Calculations with PET-OMat-S in UPET 0.3.1 provide the volume per atom and density of 14 crystals of space group C2/c, which are given in the table below. The mean atomic mass is included for reference. It is derived from the formula, not from the calculations.

| crystal | mean atomic mass (u) | volume per atom (Å³) | density (g/cm³) |
|---|---|---|---|
| CaMgSi2O6 | 21.65 | 11.42 | 3.1 |
| Li2SnO3 | 30.10 | 10.12 | 4.9 |
| TiGe2O6 | 32.12 | 13.34 | 4.0 |
| Sc3GaN4 | 32.58 | 11.16 | 4.8 |
| RbLiF2 | 32.60 | 16.49 | 3.3 |
| YScAlN3 | 33.81 | 11.76 | 4.8 |
| YSc2N3 | 36.81 | 12.63 | 4.8 |
| FeSbO2F2 | 41.27 | 13.92 | 4.9 |
| CsGaS2 | 66.69 | 33.12 | 3.3 |
| CoRu2 | 87.02 | 12.70 | 11.4 |
| RhRu2 | 101.68 | 13.84 | 12.2 |
| IrRu2 | 131.45 | 14.00 | 15.6 |
| In2AuSn2 | 132.81 | 25.90 | 8.5 |
| Pb3TeSe2 | 151.19 | 31.80 | 7.9 |

As the mean atomic mass increases, the density mostly increases too. An exception is CsGaS2. Its mean atomic mass of 66.69 u exceeds the 30.10 u of Li2SnO3, but its density, 3.3 g/cm³, is lower than that of Li2SnO3, 4.9 g/cm³. CsGaS2 has heavier atoms than Li2SnO3, yet it is less dense. The reason is that each atom occupies more volume, at 33.12 Å³ against 10.12 Å³. A further exception is found when Pb3TeSe2 is compared with RhRu2: Pb3TeSe2 has the higher mean atomic mass (151.19 u against 101.68 u), yet its density is lower than that of RhRu2 (7.9 g/cm³ against 12.2 g/cm³). That Pb3TeSe2 is less dense than RhRu2, even with heavier atoms, follows from the greater room its atoms take up: the volume per atom is 31.80 Å³ for Pb3TeSe2 and 13.84 Å³ for RhRu2.